# Computed values of band gap, lattice parameter a and density for crystals of space group P-43m

The table below contains 6 crystals of space group P-43m, together with their band gap, lattice parameter a and density as calculated in VASP with vdW-DF-cx.

| crystal | band gap (eV) | a (Å) | density (g/cm³) |
|---|---|---|---|
| NbAu3Se4 | 0.5 | 5.990 | 7.723 |
| Sn7C | 0.0 | 6.190 | 5.901 |
| NbCu3Se4 | 1.3 | 5.603 | 5.658 |
| NbAg3Se4 | 1.4 | 6.080 | 5.412 |
| SnC7 | 1.3 | 4.018 | 5.191 |
| MgCu3O4 | 0.0 | 4.511 | 5.048 |

The table shows a tendency for the density to be higher in crystals whose lattice parameter a is larger. The tendency does not hold for every pair. For Sn7C, the lattice parameter a is larger than for NbAu3Se4 (6.190 Å and 5.990 Å), but the density is lower (5.901 g/cm³ and 7.723 g/cm³).